# Calculated density of states near the Fermi level and work function of films with (10-10) faces

Listed here are 6 films with (10-10) faces together with their density of states near the Fermi level and work function, each calculated with RPBE in SIESTA. All calculations start from geometries relaxed with PBE.

```
crystal         crystal structure    film  DOS within 0.2 eV of the Fermi level (states/eV per atom)  work function (eV)
NbReSi(10-10)               P-62m  11.9 Å                                                      0.519                4.05
CoCu(10-10)                 P-3m1   4.4 Å                                                      0.878                4.48
HfNi2Sb(10-10)           P6_3/mmc  11.0 Å                                                      0.650                3.18
Co3Mo(10-10)             P6_3/mmc  13.3 Å                                                      0.819                4.06
Hf2CrN3(10-10)              P-3m1  11.0 Å                                                      0.405                3.23
Ru(10-10)                     hcp  14.1 Å                                                      1.298                4.35
```

The density of states near the Fermi level ranges from 0.405 states/eV per atom for Hf2CrN3(10-10) to 1.298 states/eV per atom for Ru(10-10). In most cases, a crystal with a larger work function also has a higher density of states near the Fermi level. NbReSi(10-10) and HfNi2Sb(10-10) run against this tendency. NbReSi(10-10) has the larger work function of the two (4.05 eV against 3.18 eV), yet its density of states near the Fermi level is lower (0.519 states/eV per atom against 0.650 states/eV per atom).